## Mean nearest-neighbour distance and surface energy for a set of films with (001) faces

Below are 15 films with (001) faces with their mean nearest-neighbour distance and surface energy, as calculated using LAMMPS 22 Jul 2025 with rigid-ion Morse.

| crystal | crystal structure | film | mean nearest-neighbour distance (Å) | surface energy (J/m²) |
|---|---|---|---|---|
| GeO2(001) | rutile | 4.4 Å | 1.7449 | 2.821 |
| LiAlO2(001) | P4_12_12 | 9.4 Å | 1.7456 | 1.997 |
| ScAlO3(001) | C2/m | 11.5 Å | 1.7861 | 2.261 |
| ZrGeO4(001) | I4_1/a | 10.5 Å | 1.8221 | 1.443 |
| MgGeO3(001) | C2/m | 11.8 Å | 1.8337 | 1.127 |
| GeSnO4(001) | P-42_1m | 18.3 Å | 1.9035 | 2.827 |
| ZrTiO4(001) | C2/m | 7.2 Å | 1.9251 | 2.599 |
| ZnSnO3(001) | C2/m | 5.9 Å | 1.9545 | 1.066 |
| MgSnO3(001) | C2/m | 12.0 Å | 1.9763 | 1.058 |
| LiScO2(001) | P4_12_12 | 4.9 Å | 1.9766 | 1.324 |
| LiFeO2(001) | I4_1/amd | 8.4 Å | 1.9960 | 2.210 |
| Mg2ZnO3(001) | Immm | 9.1 Å | 2.0516 | 1.989 |
| MgZnO2(001) | I4_1/amd | 10.6 Å | 2.0831 | 1.065 |
| Ba2TiO4(001) | I4/mmm | 13.5 Å | 2.2113 | 0.626 |
| Ba2SnO4(001) | I4/mmm | 19.9 Å | 2.2598 | 0.619 |

- The highest surface energy in the table belongs to GeSnO4(001) (2.827 J/m²), the lowest to Ba2SnO4(001) (0.619 J/m²).
- Crystals with a higher surface energy mostly have a smaller mean nearest-neighbour distance, though not in every case.
- One exception: LiFeO2(001) has the higher surface energy (2.210 J/m² against 1.127 J/m² for MgGeO3(001)), yet its mean nearest-neighbour distance (1.9960 Å) is larger than that of MgGeO3(001) (1.8337 Å).
- Comparing GeSnO4(001) with LiAlO2(001) gives another exception. The surface energy is higher for GeSnO4(001) (2.827 J/m², compared with 1.997 J/m² for LiAlO2(001)), yet the mean nearest-neighbour distance of GeSnO4(001) is larger (1.9035 Å, compared with 1.7456 Å for LiAlO2(001)).